Bulk modulus, mean nearest-neighbour distance and maximum zone-centre phonon frequency without LO shift across a set of crystals of two elements

In the following table, 6 crystals of two elements are compared by their bulk modulus, mean nearest-neighbour distance and maximum zone-centre phonon frequency without LO shift. These values come from calculations with LDA in CP2K. Unlike the other columns, the mean atomic mass was not calculated in the runs but simply worked out from the formula.

```
crystal  structure  bulk modulus (GPa)  mean nearest-neighbour distance (Å)  mean atomic mass (u)  max. phonon at Γ, no LO shift (cm⁻¹)
SbTe     rock salt                  59                                3.115                 124.7                                 123.5
GePb2     fluorite                  49                                3.022                 162.3                                 112.2
CdTe     rock salt                  61                                2.986                 120.0                                  88.7
Sb2Se3        R-3m                  48                                2.824                  96.1                                 207.1
InSe         P-6m2                  29                                2.629                  96.9                                 231.1
BAs       P6_3/mmc                  63                                1.926                  42.9                                 849.7
```

On the whole, the mean nearest-neighbour distance tends to be larger where the mean atomic mass is higher. GePb2 departs from this tendency: its mean atomic mass is higher than that of SbTe (162.3 u against 124.7 u), yet its mean nearest-neighbour distance is smaller (3.022 Å against 3.115 Å). Among these crystals, the mean nearest-neighbour distance is largest for SbTe (3.115 Å) and smallest for BAs (1.926 Å).